The table below lists the ionisation energy, electron affinity and band gap of 14 films that contain tin, all calculated with r2SCAN in VASP. The geometries used here come from an earlier relaxation with PBEsol.

```json
[
  {"crystal": "SnC(11-20)", "crystal structure": "wurtzite", "film": "10.7 Å, H-capped", "ionisation energy (eV)": 4.709, "electron affinity (eV)": 2.492, "band gap (eV)": 2.2},
  {"crystal": "MgSnO2(010)", "crystal structure": "P2_1/m", "film": "7.0 Å", "ionisation energy (eV)": 4.740, "electron affinity (eV)": 2.692, "band gap (eV)": 2.0},
  {"crystal": "PbSnS2(110)", "crystal structure": "P4/mmm", "film": "8.7 Å", "ionisation energy (eV)": 3.766, "electron affinity (eV)": 3.445, "band gap (eV)": 0.3},
  {"crystal": "SnPbSeS(11-20)", "crystal structure": "R3m", "film": "8.4 Å", "ionisation energy (eV)": 4.605, "electron affinity (eV)": 3.461, "band gap (eV)": 1.1},
  {"crystal": "Si3GeSn2(100)", "crystal structure": "Imm2", "film": "8.2 Å, H-capped", "ionisation energy (eV)": 4.645, "electron affinity (eV)": 3.533, "band gap (eV)": 1.1},
  {"crystal": "Si2GeSnC2(010)", "crystal structure": "Cm", "film": "3.4 Å", "ionisation energy (eV)": 5.178, "electron affinity (eV)": 3.601, "band gap (eV)": 1.6},
  {"crystal": "SnTe2(001)", "crystal structure": "Pa-3", "film": "7.5 Å", "ionisation energy (eV)": 4.416, "electron affinity (eV)": 3.700, "band gap (eV)": 0.7},
  {"crystal": "Ge3Sn(001)", "crystal structure": "C2/m", "film": "7.2 Å, H-capped", "ionisation energy (eV)": 5.040, "electron affinity (eV)": 3.711, "band gap (eV)": 1.3},
  {"crystal": "SiGeSn(100)", "crystal structure": "C2/m", "film": "18.6 Å, H-capped", "ionisation energy (eV)": 4.468, "electron affinity (eV)": 3.960, "band gap (eV)": 0.5},
  {"crystal": "SnGeSiC(11-20)", "crystal structure": "P3m1", "film": "7.4 Å", "ionisation energy (eV)": 4.730, "electron affinity (eV)": 4.255, "band gap (eV)": 0.5},
  {"crystal": "Ca2ZrSnS6(010)", "crystal structure": "P2_1/c", "film": "10.5 Å", "ionisation energy (eV)": 6.306, "electron affinity (eV)": 5.139, "band gap (eV)": 1.2},
  {"crystal": "ZrSnS4(110)", "crystal structure": "–", "film": "8 Å, S at the surface", "ionisation energy (eV)": 6.407, "electron affinity (eV)": 5.228, "band gap (eV)": 1.2},
  {"crystal": "TiSnS4(110)", "crystal structure": "Imma", "film": "10.0 Å", "ionisation energy (eV)": 6.465, "electron affinity (eV)": 5.326, "band gap (eV)": 1.1},
  {"crystal": "SnO2(0001)", "crystal structure": "P3_121", "film": "6.3 Å", "ionisation energy (eV)": 8.165, "electron affinity (eV)": 6.314, "band gap (eV)": 1.9}
]
```

There is a tendency, rather than a strict rule, for a higher ionisation energy to accompany a larger electron affinity. The trend does not hold for MgSnO2(010) and SnTe2(001). Although the ionisation energy of MgSnO2(010) is higher (4.740 eV against 4.416 eV), its electron affinity of 2.692 eV is smaller than the 3.700 eV of SnTe2(001). Compare SnC(11-20) and SnGeSiC(11-20): their ionisation energies are almost equal, at 4.709 eV and 4.730 eV, whereas their electron affinities differ markedly, at 2.492 eV and 4.255 eV. The highest ionisation energy in the table belongs to SnO2(0001), at 8.165 eV, and the lowest to PbSnS2(110), at 3.766 eV.